Crystals of space group Fm-3m: net spin moments per atom

Listed here are 6 crystals of space group Fm-3m with their net spin moments per atom. The values come from calculations with PBEsol+U, run in VASP. Structural relaxation preceded these calculations and was done with r2SCAN. Mean atomic masses in the table come directly from the formulas, not from the calculations.

```
crystal    mean atomic mass (u)  net moment per atom (μB)
Sr2MnMoO6                 42.21                      0.50
La2TiVO6                  47.26                      0.30
La2TiFeO6                 47.75                      0.40
La2TiNiO6                 48.04                      0.20
La2TiCoO6                 48.06                      0.30
Sr2WMoO6                  55.10                      0.20
```

A larger net spin moment per atom goes, on the whole, with a lower mean atomic mass. Compared with La2TiVO6, La2TiFeO6 has a larger net spin moment per atom, 0.40 μB against 0.30 μB. Even so, its mean atomic mass of 47.75 u is higher than that of La2TiVO6, 47.26 u.